## Summary of calculated gap between filled and empty levels and defect formation energy in sulfur vacancies

This table covers 13 sulfur vacancies. The gap between filled and empty levels and defect formation energy shown for each were computed with r2SCAN, and the runs were done in GPAW.

```
crystal     crystal structure                                               defect  gap between filled and empty levels (eV)  defect formation energy (eV)
Ba2Li2CS                P-6m2                          S vacancy, cell of 23 atoms                                       0.4                         5.149
Na3AgS2                  Ibam                          S vacancy, cell of 23 atoms                                       1.5                         3.752
Cd4Se3S                  P3m1                          S vacancy, cell of 31 atoms                                       1.5                         3.126
LiHS                   Pmc2_1            S vacancy (site 1 of 2), cell of 23 atoms                                       4.3                         2.519
KAuS                     Cmcm                          S vacancy, cell of 23 atoms                                       2.5                         2.432
SnPb4S5                  Immm            S vacancy (site 3 of 3), cell of 29 atoms                                       0.2                         2.370
PbSnS2                   Pmmm           S vacancy (next to 6 Sn), cell of 23 atoms                                       0.0                         2.301
V2SiS2N2                P-6m2                          S vacancy, cell of 27 atoms                                       0.0                         2.272
Hf2Sn2SeS7                 Cm            S vacancy (site 4 of 5), cell of 23 atoms                                       0.0                         1.939
Sr2SnS4                  Ama2            S vacancy (3-fold site), cell of 27 atoms                                       2.5                         1.791
HfSnS4                   Imma  S vacancy (next to 1 Hf and 2 Sn), cell of 23 atoms                                       0.5                         1.621
ZrSnSe2S2                  Cc            S vacancy (3-fold site), cell of 23 atoms                                       0.1                         1.559
SrS2                   I4/mcm                          S vacancy, cell of 23 atoms                                       1.9                         1.270
```

Averaged over the 6 crystals that contain tin, the gap between filled and empty levels is 0.6 eV. For the rest of the table it is 1.7 eV. The gap between filled and empty levels and the defect formation energy do not show any clear connection across these crystals.